# Films with (101) faces: surface energy and mean nearest-neighbour distance

Collected below are 18 films with (101) faces and their surface energy and mean nearest-neighbour distance, each value the result of a MACE-MPA-0 calculation in MACE.

\begin{tabular}{lrrrr}
\hline
crystal & crystal structure & film & surface energy (J/m²) & mean nearest-neighbour distance (Å) \\
\hline
Bi2SO2(101) & I4/mmm & 3.6 Å & 0.31 & 2.3038 \\
ZnGa2S4(101) & I-42m & 18.6 Å & 0.45 & 2.2843 \\
AgAu(101) & P4/mmm & 7.2 Å & 0.67 & 2.9319 \\
CoSn2(101) & I4/mcm & 10.4 Å & 0.78 & 2.6341 \\
Gd2BiO2(101) & I4/mmm & 11.2 Å & 0.80 & 2.4363 \\
Gd2SeO2(101) & I4/mmm & 10.9 Å & 0.91 & 2.3693 \\
BaFe2As2(101) & I4/mmm & 11.2 Å & 0.96 & 2.5177 \\
BaRu2As2(101) & I4/mmm & 11.8 Å & 1.12 & 2.6198 \\
CoPtSi4(101) & P4/mmm & 12.8 Å & 1.19 & 2.3354 \\
BeO(101) & P4\_2/mnm & 11.6 Å & 1.76 & 1.5819 \\
FeNi(101) & P4/mmm & 4.1 Å & 1.87 & 2.4339 \\
Ti2Pd(101) & I4/mmm & 11.8 Å & 1.97 & 2.7024 \\
Al3Fe4(101) & I4/mmm & 8.7 Å & 2.04 & 2.4534 \\
Ta2Ni(101) & I4/mcm & 3.8 Å & 2.59 & 2.5301 \\
Co2B(101) & I4/mcm & 6.4 Å & 2.69 & 2.0351 \\
Fe2B(101) & I4/mcm & 8.0 Å & 2.74 & 2.1027 \\
Ni2B(101) & I4/mcm & 8.1 Å & 2.85 & 2.0491 \\
TiMo5(101) & P4/mmm & 12.0 Å & 3.07 & 2.6500 \\
\hline
\end{tabular}

Looking at mean nearest-neighbour distance alone, AgAu(101) leads with 2.9319 Å, and BeO(101) trails with 1.5819 Å. Knowing the surface energy of a crystal here says little about its mean nearest-neighbour distance.